This memo reports the estimated Vickers hardness and longitudinal speed of sound of 7 crystals of space group Imm2 that contain antimony. All values were calculated with r2SCAN using VASP.

| crystal | estimated Vickers hardness (GPa) | longitudinal speed of sound (km/s) |
|---|---|---|
| Al3SbAsP | 6.32 | 6.009 |
| AlB2Sb3 | 8.94 | 5.507 |
| Al3Sb2As | 5.43 | 5.187 |
| Ga3Sb2As | 5.69 | 4.479 |
| Al2InSb3 | 4.36 | 4.367 |
| In3SbAsP | 4.10 | 4.106 |
| In3Sb2As | 3.63 | 3.840 |

At 6.009 km/s, the longitudinal speed of sound of Al3SbAsP is the highest in this set. That of In3Sb2As, at 3.840 km/s, is the lowest. A tendency is apparent: where the longitudinal speed of sound is higher, the estimated Vickers hardness is usually higher as well. One exception is Al3SbAsP, compared with AlB2Sb3. Although the longitudinal speed of sound of Al3SbAsP is higher (6.009 km/s against 5.507 km/s), its estimated Vickers hardness (6.32 GPa) is lower than that of AlB2Sb3 (8.94 GPa). A monotonic decrease in longitudinal speed of sound is seen down the group in the series Al3Sb2As 5.187 km/s, Ga3Sb2As 4.479 km/s, In3Sb2As 3.840 km/s.